### Summary of surface energy and net spin moment per atom for films that contain tin

The following table summarises surface energy and net spin moment per atom for 9 films that contain tin. The values were computed in SIESTA at the PBEsol level.

| crystal | crystal structure | film | surface energy (J/m²) | net moment per atom (μB) |
|---|---|---|---|---|
| MnCoSn2(110) | Heusler | 4.4 Å | 0.6 | 1.07 |
| ZrCo2Sn(110) | Heusler | 8.8 Å | 1.9 | 0.18 |
| CoSn(10-10) | P6/mmm | 6.0 Å | 1.8 | 0.21 |
| CoPdSn2(10-10) | P-3m1 | 3.4 Å | 1.4 | 0.30 |
| Fe3Sn(0001) | P6_3/mmc | 8.5 Å | 1.8 | 1.74 |
| MoSnO4(110) | I4_1md | 4.7 Å | 0.2 | 0.00 |
| FeRu2Sn(110) | Heusler | 6.5 Å | 2.2 | 0.90 |
| MnCoSn(11-20) | P6_3/mmc | 8.6 Å | 1.5 | 1.41 |
| TiCo2Sn(110) | Heusler | 8.5 Å | 1.9 | 0.17 |

A clear connection between the surface energy and the net spin moment per atom is not apparent in these data.